Here 7 crystals that contain copper are set out with their density of states near the Fermi level and Fermi velocity. None of these figures is measured: each was computed with r2SCAN in VASP. All geometries were taken from earlier relaxations with PBEsol.

```json
[
  {"crystal": "CuPtSn2 (P-3m1)", "DOS within 0.2 eV of the Fermi level (states/eV per atom)": 0.34, "mean Fermi velocity (×10⁵ m/s)": 9.8},
  {"crystal": "TiCu (P4/nmm)", "DOS within 0.2 eV of the Fermi level (states/eV per atom)": 0.56, "mean Fermi velocity (×10⁵ m/s)": 4.0},
  {"crystal": "CoNiCu (I4mm)", "DOS within 0.2 eV of the Fermi level (states/eV per atom)": 0.72, "mean Fermi velocity (×10⁵ m/s)": 3.8},
  {"crystal": "NbCu (R-3m)", "DOS within 0.2 eV of the Fermi level (states/eV per atom)": 0.82, "mean Fermi velocity (×10⁵ m/s)": 5.7},
  {"crystal": "CoCuRu2 (Pmm2)", "DOS within 0.2 eV of the Fermi level (states/eV per atom)": 0.96, "mean Fermi velocity (×10⁵ m/s)": 2.9},
  {"crystal": "TiCu2Mo (P4mm)", "DOS within 0.2 eV of the Fermi level (states/eV per atom)": 0.98, "mean Fermi velocity (×10⁵ m/s)": 2.3},
  {"crystal": "TiCuRu2 (P4/mmm)", "DOS within 0.2 eV of the Fermi level (states/eV per atom)": 1.07, "mean Fermi velocity (×10⁵ m/s)": 3.5}
]
```

At one end of the range of densities of states near the Fermi level stands TiCuRu2, with 1.07 states/eV per atom. At the other end is CuPtSn2, with 0.34 states/eV per atom. As a general tendency, where the Fermi velocity is higher, the density of states near the Fermi level is lower. Compare NbCu with TiCu: NbCu has the higher Fermi velocity, 5.7 ×10⁵ m/s as against 4.0 ×10⁵ m/s, and yet its density of states near the Fermi level (0.82 states/eV per atom) is higher than that of TiCu (0.56 states/eV per atom).